This file holds maximum atomic spin moment and band gap for 6 crystals that contain oxygen. The values come from vdW-DF2 calculations run in SIESTA. The structures used here come from an earlier relaxation with r2SCAN. Note on mean atomic mass: it is derived from the formula alone.

```
crystal,mean atomic mass (u),max. spin moment of an atom (μB),band gap (eV)
La2AlFeO6 (Fm-3m),45.66,3.911,0.46
LaMnPO (P4/nmm),60.21,3.391,0.46
TiVO3 (R3c),29.36,1.929,0.33
VO2 (P4_2/mnm),27.65,1.043,0.00
Ti3WO8 (Immm),37.95,0.410,0.00
Ir3WO8 (Immm),74.04,0.000,0.00
```

La2AlFeO6 has the largest maximum atomic spin moment in the table, 3.911 μB. Ir3WO8 has the smallest maximum atomic spin moment, 0.000 μB. Sorting by maximum atomic spin moment roughly sorts by band gap too. Crystals with a larger maximum atomic spin moment mostly have a larger band gap.